Each of the 8 crystals of two elements in the table was calculated with HSE06 using the unnamed plane-wave code, and the columns give their net spin moment per atom and density of states near the Fermi level. The crystal structures used here had been relaxed beforehand with PBEsol.

| crystal | structure | net moment per atom (μB) | DOS within 0.2 eV of the Fermi level (states/eV per atom) |
|---|---|---|---|
| CoNi8 | I4/mmm | 0.936 | 0.267 |
| MnAl | CsCl type | 1.652 | 0.316 |
| Mn3Si | P6_3/mmc | 2.379 | 0.289 |
| FeGe2 | I4/mcm | 0.664 | 0.221 |
| MnGe2 | I4/mcm | 0.798 | 0.309 |
| MnAl | P4/mmm | 1.653 | 0.484 |
| Mn4N | Pm-3m | 2.661 | 0.528 |
| Mn3Sn | P6_3/mmc | 2.639 | 0.408 |

Of the crystals listed, Mn4N has the largest net spin moment per atom, 2.661 μB, and FeGe2 the smallest, 0.664 μB. Crystals with a higher density of states near the Fermi level tend to have a larger net spin moment per atom as well, although the trend is not without exceptions. The trend does not hold for MnAl (CsCl type) and Mn3Si. With 0.316 states/eV per atom, MnAl (CsCl type) has the higher density of states near the Fermi level (against 0.289 states/eV per atom for Mn3Si), but its net spin moment per atom is smaller: 1.652 μB against 2.379 μB.